# Crystals that contain ruthenium: density of states near the Fermi level, density and mean nearest-neighbour distance

The following table gives density of states near the Fermi level, density and mean nearest-neighbour distance for 12 crystals that contain ruthenium. The values were obtained from SCAN calculations performed with VASP. The values of mean atomic mass derive from the composition, not from the calculations.

```
crystal,structure,mean atomic mass (u),DOS within 0.2 eV of the Fermi level (states/eV per atom),density (g/cm³),mean nearest-neighbour distance (Å)
ZrPtRuSi2,I-4m2,88.71,0.33,9.6,2.4654
Sr2HfRuO6,P4/mmm,55.08,0.15,7.1,2.1571
ZrRu3C,Pm-3m,81.29,0.27,10.1,2.1962
RuSi,CsCl type,64.58,0.11,8.8,2.5090
Al3NiCuRu,P3m1,50.71,0.49,6.8,2.5043
BaRu2As2,I4/mmm,97.86,0.33,7.7,2.6178
GaRu,CsCl type,85.40,0.81,10.7,2.5829
TiRu2W,P4/mmm,108.46,0.62,12.5,2.6289
Ru6SiGe2,P-6,86.64,0.66,10.4,2.4019
Ni2RuSi6,P-3m1,43.00,0.22,5.3,2.3426
LaRu2,cubic Laves,113.68,1.17,10.1,2.8601
CoRuSi2,P4/mmm,54.04,0.40,8.0,2.4220
```

In general, the mean nearest-neighbour distance is larger where the mean atomic mass is higher, although the trend is not strict. The tendency does not hold for ZrRu3C and Al3NiCuRu. Although ZrRu3C has a higher mean atomic mass (81.29 u, against 50.71 u for Al3NiCuRu), its mean nearest-neighbour distance of 2.1962 Å is smaller than the 2.5043 Å of Al3NiCuRu. The mean nearest-neighbour distance ranges from 2.1571 Å for Sr2HfRuO6 to 2.8601 Å for LaRu2.